### Gap between filled and empty levels, change in volume per atom and distance to the site's neighbours of point defects in crystals that contain oxygen

The table covers 9 point defects in crystals that contain oxygen. Its columns give the gap between filled and empty levels, change in volume per atom and distance to the site's neighbours, as calculated with HSE06 in the unnamed code.

| crystal | crystal structure | defect | gap between filled and empty levels (eV) | change in volume (%) | mean distance to neighbours (Å) |
|---|---|---|---|---|---|
| Ba3SiO5 | I4/mcm | Ge-doped, cell of 72 atoms | 5.02 | 0.50 | 1.752 |
| Ca2SnO4 | Pbam | Pb-doped, cell of 28 atoms | 3.84 | 1.39 | 2.184 |
| BiVO4 | I4_1/a | As-doped, cell of 24 atoms | 3.58 | 3.51 | 2.554 |
| GeO2 | P3_121 | 4.17% Se | 3.41 | 4.55 | 2.272 |
| Ta2O5 | Pmmn | 12.5% V | 3.20 | -1.67 | 1.910 |
| SnO2 | rutile | 12.5% Pd | 2.81 | -1.65 | 2.001 |
| InCuO2 | R-3m | 6.25% S | 1.70 | 3.52 | 2.004 |
| GaAgO2 | R-3m | 7.69% Hg | 0.00 | 0.81 | 2.205 |
| MgBi2O6 | P4_2/mnm | Hf-doped, cell of 36 atoms | 0.00 | -0.02 | 2.083 |

Knowing the gap between filled and empty levels of a crystal in this table says little about its change in volume per atom.